### Computed mean nearest-neighbour distance, density of states near the Fermi level and work function for films that contain magnesium

For 7 films that contain magnesium, we calculate the mean nearest-neighbour distance, density of states near the Fermi level and work function with WC, running the calculations in SIESTA 5.4.2, and collect the results in the table below.

<table>
<tr><th>crystal</th><th>crystal structure</th><th>film</th><th>mean nearest-neighbour distance (Å)</th><th>DOS within 0.2 eV of the Fermi level (states/eV per atom)</th><th>work function (eV)</th></tr>
<tr><td>Mg3ZnCu2O6(100)</td><td>–</td><td>13 Å, Cu at the surface</td><td>2.1089</td><td>0.40</td><td>5.436</td></tr>
<tr><td>MgGeSb2(11-20)</td><td>P3m1</td><td>6.6 Å</td><td>2.6815</td><td>0.75</td><td>4.748</td></tr>
<tr><td>Mg3Ni2O5(001)</td><td>–</td><td>10 Å, Ni at the surface</td><td>2.0731</td><td>0.24</td><td>4.544</td></tr>
<tr><td>MgZnPb2(100)</td><td>–</td><td>11 Å, Zn at the surface</td><td>3.0592</td><td>0.41</td><td>3.780</td></tr>
<tr><td>Mg3Cd(0001)</td><td>–</td><td>10 Å, Cd at the surface</td><td>3.0968</td><td>0.49</td><td>3.516</td></tr>
<tr><td>MgPb(100)</td><td>–</td><td>11 Å, Mg at the surface</td><td>3.1580</td><td>0.46</td><td>3.474</td></tr>
<tr><td>LiMgPb2(100)</td><td>–</td><td>11 Å, Li at the surface</td><td>3.0938</td><td>0.55</td><td>3.411</td></tr>
</table>

The table shows an opposing tendency: a larger mean nearest-neighbour distance usually goes with a smaller work function. Compare Mg3ZnCu2O6(100) with Mg3Ni2O5(001). The mean nearest-neighbour distance is larger for Mg3ZnCu2O6(100), 2.1089 Å against 2.0731 Å, and still the work function of Mg3ZnCu2O6(100) is larger: 5.436 eV against 4.544 eV. The 3 crystals that contain lead have a mean work function of 3.555 eV, while the others average 4.561 eV.